**Computed mean nearest-neighbour distance, work function and surface energy across films that contain silicon**

Collected here are the mean nearest-neighbour distance, work function and surface energy of 9 films that contain silicon, as obtained from PBE calculations in VASP 6.6.1.

\begin{tabular}{lrrrrr}
\hline
crystal & crystal structure & film & mean nearest-neighbour distance (Å) & work function (eV) & surface energy (J/m²) \\
\hline
CoNiSiGe(001) & P2\_1/m & 17.8 Å & 2.2972 & 4.434 & 1.606 \\
CoIrSi2(001) & P2\_1 & 4.6 Å & 2.3315 & 4.706 & 1.458 \\
Pd5PtSi3(010) & Amm2 & 5.6 Å & 2.3951 & 4.658 & 1.417 \\
CoPdSi2(010) & P2\_1/m & 4.9 Å & 2.2686 & 4.722 & 1.666 \\
NiPtSiGe(100) & Pmn2\_1 & 5.4 Å & 2.3458 & 4.628 & 1.379 \\
ZrSiS(100) & P4/nmm & 5.3 Å & 2.5558 & 4.345 & 1.716 \\
VCoSi(110) & half-Heusler & 9.6 Å & 2.2852 & 4.421 & 2.675 \\
IrSi(100) & Pnma & 11.1 Å & 2.3974 & 4.944 & 2.501 \\
ZnSiN2(11-20) & R-3m & 4.3 Å & 1.9367 & 4.500 & 2.259 \\
\hline
\end{tabular}

With 4.944 eV, IrSi(100) shows the largest work function of the set, whereas ZrSiS(100), at 4.345 eV, shows the smallest work function. Judging from these values, work function and surface energy are not related in any evident manner. For CoNiSiGe(001), the work function is 4.434 eV and the surface energy is 1.606 J/m². For VCoSi(110), the work function is nearly the same at 4.421 eV, while the surface energy is clearly different at 2.675 J/m².